### Mean nearest-neighbour distance and formation energy across crystals that contain hafnium

Here are 9 crystals that contain hafnium with their mean nearest-neighbour distance and formation energy. These values come from MACE-MPA-0 calculations run in MACE.

```json
[
  {"crystal": "Ca2ZrHfS6 (Pmc2_1)", "mean nearest-neighbour distance (Å)": 2.5828, "formation energy (eV/atom)": -1.7448},
  {"crystal": "HfTiS4 (R-3m)", "mean nearest-neighbour distance (Å)": 2.5091, "formation energy (eV/atom)": -1.1489},
  {"crystal": "ZrHfN2 (C2/m)", "mean nearest-neighbour distance (Å)": 2.2611, "formation energy (eV/atom)": -1.7883},
  {"crystal": "ZrHfCd2O6 (P4/mmm)", "mean nearest-neighbour distance (Å)": 2.2159, "formation energy (eV/atom)": -2.3251},
  {"crystal": "ZrHfTi2N4 (Cmme)", "mean nearest-neighbour distance (Å)": 2.1743, "formation energy (eV/atom)": -1.7454},
  {"crystal": "HfTa3O8 (Pmmm)", "mean nearest-neighbour distance (Å)": 2.0274, "formation energy (eV/atom)": -2.9472},
  {"crystal": "Hf3TiO8 (I-42m)", "mean nearest-neighbour distance (Å)": 1.9840, "formation energy (eV/atom)": -3.5645},
  {"crystal": "HfCdCu2O4 (C2/m)", "mean nearest-neighbour distance (Å)": 1.9271, "formation energy (eV/atom)": -1.8295},
  {"crystal": "HfSi2GeO8 (P222_1)", "mean nearest-neighbour distance (Å)": 1.8196, "formation energy (eV/atom)": -2.6419}
]
```

Mean nearest-neighbour distance and formation energy broadly move in the same direction in this set: a larger mean nearest-neighbour distance tends to come with a higher formation energy. HfTa3O8 and HfCdCu2O4 go against the trend. The mean nearest-neighbour distance is larger for HfTa3O8 (2.0274 Å versus 1.9271 Å), but the formation energy of HfTa3O8 (-2.9472 eV/atom) is lower than that of HfCdCu2O4 (-1.8295 eV/atom). In this set, Ca2ZrHfS6 has the largest mean nearest-neighbour distance, 2.5828 Å, and HfSi2GeO8 the smallest, 1.8196 Å.